Sheets that contain sulfur: electron affinity, ionisation energy and mean nearest-neighbour distance

We calculated the electron affinity, ionisation energy and mean nearest-neighbour distance for 11 sheets that contain sulfur using PBE+D3(BJ) in VASP, and the results are gathered in the table.

```
crystal                              form  electron affinity (eV)  ionisation energy (eV)  mean nearest-neighbour distance (Å)
ZrSnS4                           2 layers                    6.32                   6.537                                 2.56
TiS2                             2 layers                    6.10                   6.468                                 2.41
ZrS2       turned 180°, S over a deeper S                    5.32                   6.342                                 2.56
Zr2Hf3S10                        2 layers                    5.30                   6.329                                 2.54
Zr2Se3S                      single layer                    5.27                   5.598                                 2.62
WS3                              2 layers                    4.74                   5.825                                 2.20
PtSeS                            3 layers                    4.74                   4.981                                 2.43
MoS2                         single layer                    4.10                   5.891                                 2.40
ScAgP2S6                     single layer                    4.10                   6.076                                 2.16
W2MoS6                       single layer                    3.89                   5.732                                 2.41
WTeS                         single layer                    3.42                   4.767                                 2.51
```

By and large, the electron affinity and the ionisation energy rise together here: where the electron affinity is larger, the ionisation energy is usually higher too. A case that breaks the pattern is Zr2Se3S. Its electron affinity of 5.27 eV is larger than the 4.10 eV of ScAgP2S6, and yet its ionisation energy, at 5.598 eV, is lower than the 6.076 eV of ScAgP2S6. The 3 crystals that contain tungsten have a mean ionisation energy of 5.441 eV. The others average 6.028 eV.